Calculations with PBEsol in SIESTA 5.4.2 provide the surface energy, minimum direct gap and ionisation energy of the 9 films that contain yttrium gathered in the table below.

| crystal | crystal structure | film | surface energy (J/m²) | minimum direct gap (eV) | ionisation energy (eV) |
|---|---|---|---|---|---|
| Y2Sc3N5(010) | Immm | 4.7 Å | 1.21 | 0.382 | 2.9 |
| YSc2InN4(010) | C2/m | 8.2 Å | 2.49 | 0.761 | 3.2 |
| YScInN3(010) | Imm2 | 9.4 Å | 1.10 | 1.334 | 3.7 |
| Y2AlGaN4(010) | Cm | 8.7 Å | 0.92 | 1.625 | 3.4 |
| La2LuYO6(11-20) | P3m1 | 5.6 Å | 1.38 | 3.083 | 3.7 |
| KYS2(11-20) | R-3m | 4.1 Å | 0.65 | 3.144 | 5.1 |
| YNbO4(001) | P2/c | 7.9 Å | 1.07 | 3.596 | 7.1 |
| YAlO3(11-20) | P3m1 | 5.0 Å | 0.63 | 3.634 | 6.0 |
| LaYO3(11-20) | P3m1 | 7.6 Å | 1.26 | 3.637 | 4.1 |

Of the crystals listed, YNbO4(001) has the highest ionisation energy, 7.1 eV, and Y2Sc3N5(010) the lowest, at 2.9 eV. The ionisation energy and the minimum direct gap tend to go together: where the ionisation energy is higher, the minimum direct gap is mostly larger as well. Compare YNbO4(001) and LaYO3(11-20). Although the ionisation energy of YNbO4(001) is higher (7.1 eV against 4.1 eV), its minimum direct gap (3.596 eV) is smaller than the 3.637 eV of LaYO3(11-20). Averaged over the 4 crystals that contain nitrogen, the ionisation energy comes to 3.3 eV, compared with 5.2 eV for the remainder.